Using Quantum ESPRESSO 7.5 at the PBE level, we obtain the change in volume per atom and substitution energy for 8 niobium-doped crystals that contain carbon. The table below summarizes them.

```
crystal   crystal structure                                                                defect  change in volume (%)  substitution energy (eV)
CrC               rock salt                                            Nb-doped, cell of 32 atoms                  2.36                    -0.747
ZrTi2VC4               Pmmm                                            Nb-doped, cell of 32 atoms                  1.52                    -0.518
TaSiC2                 P3m1  Nb-doped, +1.5% biaxial strain in the (0001) plane, cell of 32 atoms                  0.00                     0.054
Hf2TiC3               P-3m1                                            Nb-doped, cell of 24 atoms                  0.62                     0.058
HfWCN                  P3m1                                            Nb-doped, cell of 36 atoms                 -0.51                     0.063
TiTa3C4               Pm-3m                                            Nb-doped, cell of 32 atoms                  0.53                     0.854
TiSiC2                 P3m1                                            Nb-doped, cell of 36 atoms                  0.56                     0.947
Zr4CN3                 R-3m                                            Nb-doped, cell of 32 atoms                 -0.80                     1.109
```

The substitution energy spans a range from -0.747 eV for Nb-doped CrC to 1.109 eV for Nb-doped Zr4CN3. On the whole, the substitution energy falls as the change in volume per atom rises, although the trend admits exceptions. Compare Nb-doped TiSiC2 with Nb-doped TaSiC2. The change in volume per atom of Nb-doped TiSiC2 is larger (0.56 % against 0.00 %), while its substitution energy is higher (0.947 eV against 0.054 eV). The defect energies refer to neutral defects, with atoms exchanged against the pure elements.